We ran PBEsol calculations in GPAW on 10 crystals of space group Fm-3m and collected their density of states near the Fermi level and net spin moment per atom in the table below. Keep in mind that the geometries were taken from a PBE relaxation done beforehand.

| crystal | DOS within 0.2 eV of the Fermi level (states/eV per atom) | net moment per atom (μB) |
|---|---|---|
| TaRuPb2O6 | 0.424 | 0.061 |
| Ba2CaOsO6 | 0.529 | 0.164 |
| Ba2TiRuO6 | 0.307 | 0.182 |
| CoGe2TeO6 | 0.629 | 0.301 |
| Mg7V | 0.760 | 0.343 |
| Ba2FeMoO6 | 0.206 | 0.400 |
| HfCrF6 | 0.540 | 0.500 |
| AlFe3 | 0.885 | 1.488 |
| Fe3Sn | 0.882 | 1.642 |
| Fe3Pb | 0.958 | 1.734 |

If you sort by density of states near the Fermi level, you will see the net spin moment per atom climb along with it for most of the crystals, though not for every one. An exception to watch for is Ba2CaOsO6. Its density of states near the Fermi level of 0.529 states/eV per atom is above the 0.206 states/eV per atom of Ba2FeMoO6, and still its net spin moment per atom (0.164 μB) is smaller than that of Ba2FeMoO6 (0.400 μB). Mg7V and HfCrF6 likewise do not follow the tendency. Although Mg7V has the higher density of states near the Fermi level of the two (0.760 states/eV per atom versus 0.540 states/eV per atom), Mg7V has a smaller net spin moment per atom, with 0.343 μB versus 0.500 μB for HfCrF6. No crystal in the table has a net spin moment per atom above that of Fe3Pb (1.734 μB) or below that of TaRuPb2O6 (0.061 μB).